For 9 crystals that contain gallium, we worked out the maximum atomic spin moment and formation energy. The method was PBE, and the program was VASP. The table shows the values. The column with the mean atomic mass needs no calculation. The formula is enough to find it.

```
crystal            max. spin moment of an atom (μB)  formation energy (eV/atom)  mean atomic mass (u)
Ta3Ga6Co2 (Pmmn)                               0.00                      −0.176                 98.10
Mn2Ga7Cd3 (C2/m)                               1.53                      −0.023                 77.93
Ga7Ni3Pd4 (R3)                                 0.00                      −0.465                 77.84
LaGa2Co3 (P6/mmm)                              0.71                      −0.334                 75.86
GaFe2Sb (P2_1)                                 1.75                       0.078                 75.79
VGaPd (Amm2)                                   1.56                      −0.323                 75.70
Mn5Ga3 (P6_3/mcm)                              3.15                      −0.017                 60.48
Sc3Ga4Ni9 (Pm-3m)                              0.00                      −0.487                 58.87
Mn6Ga2CN (P4/mmm)                              1.33                      −0.242                 49.51
```

The maximum atomic spin moment and the formation energy tend to rise together. A crystal with a larger maximum atomic spin moment usually has a higher formation energy too. LaGa2Co3 and Ta3Ga6Co2 go against this trend. The maximum atomic spin moment of LaGa2Co3 is larger (0.71 μB against 0.00 μB). But its formation energy is lower (−0.334 eV/atom against −0.176 eV/atom). Mn2Ga7Cd3 and VGaPd have almost the same maximum atomic spin moment, 1.53 μB and 1.56 μB. But their formation energy is clearly different: −0.023 eV/atom for Mn2Ga7Cd3 and −0.323 eV/atom for VGaPd.